# Computed lattice parameter a and density for a set of crystals of space group Pm-3m

The table lists the lattice parameter a and density of 9 crystals of space group Pm-3m, calculated with PBEsol+D3 in SIESTA.

| crystal | a (Å) | density (g/cm³) |
|---|---|---|
| Mg3PbF8 | 5.23 | 5.02 |
| K3AuO | 5.13 | 4.05 |
| Mg4Se3O | 5.24 | 4.04 |
| Mg4SeO3 | 4.65 | 3.71 |
| Rb4ClF3 | 5.92 | 3.47 |
| Rb4Cl3F | 6.37 | 3.00 |
| Na3SI | 5.23 | 2.65 |
| K3NaH4 | 5.41 | 1.51 |
| KNa3H4 | 5.02 | 1.47 |

The lattice parameter a and the density appear to be unrelated for the crystals listed here.